## Films with (11-20) faces: mean nearest-neighbour distance and surface energy

This table covers 8 films with (11-20) faces. It shows the mean nearest-neighbour distance and surface energy of each. The values were computed with MEAM, using LAMMPS.

| crystal | crystal structure | film | mean nearest-neighbour distance (Å) | surface energy (J/m²) |
|---|---|---|---|---|
| Si3C(11-20) | P3m1 | 6.8 Å | 2.002 | 1.9 |
| CoPt(11-20) | R-3m | 8.1 Å | 2.581 | 2.3 |
| Ag(11-20) | R-3m | 7.1 Å | 2.777 | 1.0 |
| Fe5Ni(11-20) | R-3m | 3.9 Å | 2.392 | 1.4 |
| Ti(11-20) | hcp | 4.4 Å | 2.770 | 2.5 |
| CoNi(11-20) | R-3m | 4.9 Å | 2.413 | 2.0 |
| Ir(11-20) | hcp | 4.1 Å | 2.709 | 3.0 |
| NiCu(11-20) | R-3m | 5.0 Å | 2.431 | 1.6 |

The mean nearest-neighbour distance ranges from 2.002 Å to 2.777 Å. The low end is Si3C(11-20). The high end is Ag(11-20). The surface energy and the mean nearest-neighbour distance seem unrelated in this set.